Listed below are 6 films that contain tellurium with their minimum direct gap, electron affinity and ionisation energy, all calculated with AM05 in SIESTA 5.4.2. Before the calculations, each structure was relaxed with PBE.

<table>
<tr><th>crystal</th><th>crystal structure</th><th>film</th><th>minimum direct gap (eV)</th><th>electron affinity (eV)</th><th>ionisation energy (eV)</th></tr>
<tr><td>ZnCd2Te3(11-20)</td><td>P3m1</td><td>6.8 Å</td><td>1.71</td><td>3.6</td><td>5.3</td></tr>
<tr><td>CsVAs2Te7(100)</td><td>C2</td><td>5.3 Å</td><td>0.39</td><td>4.3</td><td>4.6</td></tr>
<tr><td>K2SnTe3(001)</td><td>Cmce</td><td>4.4 Å</td><td>1.44</td><td>3.7</td><td>5.2</td></tr>
<tr><td>Zn4HgTeSe4(100)</td><td>Imm2</td><td>8.4 Å</td><td>1.38</td><td>4.1</td><td>5.5</td></tr>
<tr><td>CdTe(10-10)</td><td>wurtzite</td><td>4.0 Å</td><td>1.91</td><td>3.5</td><td>5.4</td></tr>
<tr><td>Mg5TeSe3S(100)</td><td>Imm2</td><td>8.6 Å</td><td>2.19</td><td>3.1</td><td>5.3</td></tr>
</table>

Ranks in minimum direct gap and in electron affinity run in exact reverse for every entry.